## Calculated minimum direct gaps of crystals of space group C2

We report here the minimum direct gaps of 10 crystals of space group C2, as calculated at the PBE level in Quantum ESPRESSO. The structures were not relaxed in this step but had already been optimised with PBEsol. Mean atomic masses were computed from the chemical formulae and do not depend on the calculations.

```
crystal	minimum direct gap (eV)	mean atomic mass (u)
Y4N3F3	1.944	45
Hf3Ge3N8	1.812	62
AuAsP2Se7	0.713	81
AuAsP2O7	2.414	41
LuScSi2O7	4.983	35
Ga2Cu2SeS3	0.590	55
Sc4N3F3	2.180	28
AuAsP2S7	1.183	51
ScAlSi2O7	4.816	22
ScGaSi2O7	4.256	26
```

At 4.983 eV, the minimum direct gap of LuScSi2O7 is the largest in the set. The smallest value, 0.590 eV, belongs to Ga2Cu2SeS3. In general, the mean atomic mass tends to be lower where the minimum direct gap is larger.

The comparison of LuScSi2O7 with ScGaSi2O7 runs counter to this trend. Although LuScSi2O7 has the larger minimum direct gap of the two (4.983 eV against 4.256 eV), its mean atomic mass is higher (35 u against 26 u). The minimum direct gap diminishes with each step down the group in the series AuAsP2O7 2.414 eV, AuAsP2S7 1.183 eV, AuAsP2Se7 0.713 eV, in which all other elements are kept the same.